# Results for films with (010) faces: calculated ionisation energy, electron affinity and band gap

The 8 films with (010) faces considered here were each calculated with PBEsol+D3(BJ), using GPAW, and their ionisation energy, electron affinity and band gap are collected in the table. The geometries were taken from an earlier relaxation with PBE.

| crystal | crystal structure | film | ionisation energy (eV) | electron affinity (eV) | band gap (eV) |
|---|---|---|---|---|---|
| Ge2Sn2C(010) | Cm | 5.9 Å | 4.3 | 3.955 | 0.39 |
| Al2CO(010) | Ima2 | 7.8 Å | 4.2 | 3.737 | 0.48 |
| LiBC5(010) | Amm2 | 7.6 Å | 5.1 | 4.480 | 0.62 |
| AlGa2As3(010) | Imm2 | 12.2 Å | 5.1 | 4.213 | 0.91 |
| Cd2HgTe2Se(010) | Imm2 | 9.2 Å | 5.3 | 4.362 | 0.93 |
| SnSiO4(010) | Cmmm | 9.8 Å | 7.1 | 5.854 | 1.20 |
| AlIn2As2P(010) | Cm | 8.4 Å | 5.2 | 3.847 | 1.30 |
| BiSeCl(010) | Pnma | 4.2 Å | 5.5 | 3.224 | 2.27 |

The band gap ranges from 0.39 eV for Ge2Sn2C(010) to 2.27 eV for BiSeCl(010). The data suggest a general tendency: where the band gap is larger, the ionisation energy is usually higher too. One departure from the trend concerns Al2CO(010) and Ge2Sn2C(010). With 0.48 eV against 0.39 eV, Al2CO(010) has the larger band gap, but its ionisation energy (4.2 eV) is lower than that of Ge2Sn2C(010) (4.3 eV). The 3 crystals that contain carbon have a mean band gap of 0.50 eV, compared with 1.32 eV for the remaining ones.